Computed values of mean nearest-neighbour distance and work function, films with (111) faces

Listed below are the mean nearest-neighbour distance and work function of 10 films with (111) faces, as calculated with r2SCAN in the unnamed code.

```
crystal	crystal structure	film	mean nearest-neighbour distance (Å)	work function (eV)
Ir(111)	fcc	8.8 Å	2.68	5.5
Cu3Pt(111)	Cu3Au type	6.5 Å	2.57	5.1
InPt3(111)	Cu3Au type	11.5 Å	2.80	4.9
Cu9Ag6Au5(111)	–	11 Å, Ag at the surface	2.61	4.7
NiSi2(111)	fluorite	9.3 Å	2.30	4.6
TiGa3(111)	Cu3Au type	6.8 Å	2.73	4.5
In3Sn(111)	–	9 Å, Sn at the surface	3.05	4.3
Th2Pb3Bi3(111)	–	11 Å, Bi at the surface	3.32	4.1
In(111)	bcc	4.3 Å	3.27	4.0
Ac3La(111)	Cu3Au type	9.4 Å	3.87	3.0
```

- Looking at the work function column, the values range from 3.0 eV for Ac3La(111) up to 5.5 eV for Ir(111).
- Crystals with a larger work function mostly have a smaller mean nearest-neighbour distance.
- An exception: Ir(111) has a work function of 5.5 eV and NiSi2(111) one of 4.6 eV, so the work function of Ir(111) is larger. Even so, the mean nearest-neighbour distance of Ir(111) (2.68 Å) is larger than that of NiSi2(111) (2.30 Å).